## Calculated density and volume per atom of crystals that contain aluminium

We look at 16 crystals that contain aluminium. The table gives their density and volume per atom. The values were calculated in VASP with PBEsol. Note the mean atomic mass column. It is taken from the formula, not from the calculations.

| crystal | mean atomic mass (u) | density (g/cm³) | volume per atom (Å³) |
|---|---|---|---|
| Nb3AlPtW3 (R3) | 132 | 13.57 | 16.1 |
| Cr4AlN3 (P6_3/mmc) | 35 | 5.95 | 9.7 |
| ScAl2InN4 (Cm) | 34 | 4.45 | 12.6 |
| AlIn3As3P (Pm) | 78 | 5.00 | 26.0 |
| AlIn3Sb4 (P-43m) | 107 | 5.37 | 33.2 |
| TiTaAl6 (P4/mmm) | 49 | 5.20 | 15.6 |
| Al7Pb (P4/mmm) | 50 | 4.47 | 18.4 |
| Al4N3F3 (C2) | 21 | 3.54 | 9.7 |
| LiAlTe2 (P3m1) | 72 | 4.62 | 26.0 |
| AlCu2Pt (I-4m2) | 87 | 11.26 | 12.9 |
| GaAlN2 (Pmn2_1) | 31 | 4.75 | 10.9 |
| AlBSbAs (Pmm2) | 59 | 4.72 | 20.6 |
| La3Al3N2O6 (Cm) | 44 | 4.95 | 14.9 |
| AlNiCuIr (P4mm) | 85 | 11.57 | 12.3 |
| Li3Al5 (P2/m) | 19 | 2.01 | 16.1 |
| TiAl9Ni2Pt3 (R3) | 66 | 7.04 | 15.6 |

There is a trend. A higher mean atomic mass tends to go with a higher density. Not every pair follows the trend. Take LiAlTe2 and Cr4AlN3, with a mean atomic mass of 72 u and 35 u. The density values are 4.62 g/cm³ and 5.95 g/cm³. So the density of LiAlTe2 is lower, against the trend.

Density equals mean atomic mass divided by volume per atom. For LiAlTe2 the volume per atom is 26.0 Å³. For Cr4AlN3 it is 9.7 Å³. This difference outweighs the heavier atoms of LiAlTe2, and so LiAlTe2 is less dense. The mean density is 10.62 g/cm³ for the 3 crystals that contain platinum. For the others it is 5.12 g/cm³. The density ranges from 2.01 g/cm³ for Li3Al5 to 13.57 g/cm³ for Nb3AlPtW3.